Crystals of space group P-4m2: maximum atomic spin moments

Using VASP with LAK, the maximum atomic spin moments were calculated for 8 crystals of space group P-4m2. The table shows the results. The crystal structures were relaxed beforehand with PBEsol, a different method from the one used for these values. Unlike the other columns, the mean atomic mass is not calculated but taken from the formula.

| crystal | max. spin moment of an atom (μB) | mean atomic mass (u) |
|---|---|---|
| Fe2Co3Pt3 | 3.3 | 109.22 |
| Fe2Co3Pd3 | 3.3 | 75.97 |
| Fe2Co3Ni3 | 3.0 | 58.07 |
| CdCoO2 | 2.6 | 50.84 |
| HfVO4 | 1.1 | 48.90 |
| HfTi2VO8 | 1.0 | 37.76 |
| TiTaO4 | 0.8 | 48.80 |
| ZnCuO2 | 0.6 | 40.23 |

On the whole, the maximum atomic spin moment is larger where the mean atomic mass is higher. Compare TiTaO4 with HfTi2VO8. The mean atomic mass of TiTaO4 is higher (48.80 u against 37.76 u), while its maximum atomic spin moment is smaller (0.8 μB against 1.0 μB). A mean maximum atomic spin moment of 3.0 μB is found for the 4 crystals that contain cobalt, and one of 0.9 μB for the others.